## Effective electron mass and effective hole mass for a set of sheets that contain tin

Below are the effective electron mass and effective hole mass of 8 sheets that contain tin. All values were calculated with PBE, using GPAW. The crystal structures had been relaxed with r2SCAN beforehand.

```
crystal     electron mass (mₑ)  hole mass (mₑ)
Sn2TeSe                  0.120             0.1
ZrSn2Se5S                0.522             0.3
ZrSn2Se3S3               0.536             0.3
ZrSn2S6                  0.685             0.3
ZrSn2SeS5                0.651             0.4
CdSnS2                   0.376             0.7
CdSnSe2                  0.322             0.8
CdSnTe2                  0.319             0.8
```

Sorting by the effective electron mass does not give any clear pattern in the effective hole mass. Highest value of effective electron mass: ZrSn2S6, 0.685 mₑ. Lowest value: Sn2TeSe, 0.120 mₑ. Mean effective electron mass: 0.599 mₑ for the 4 crystals that contain zirconium, 0.284 mₑ for the rest.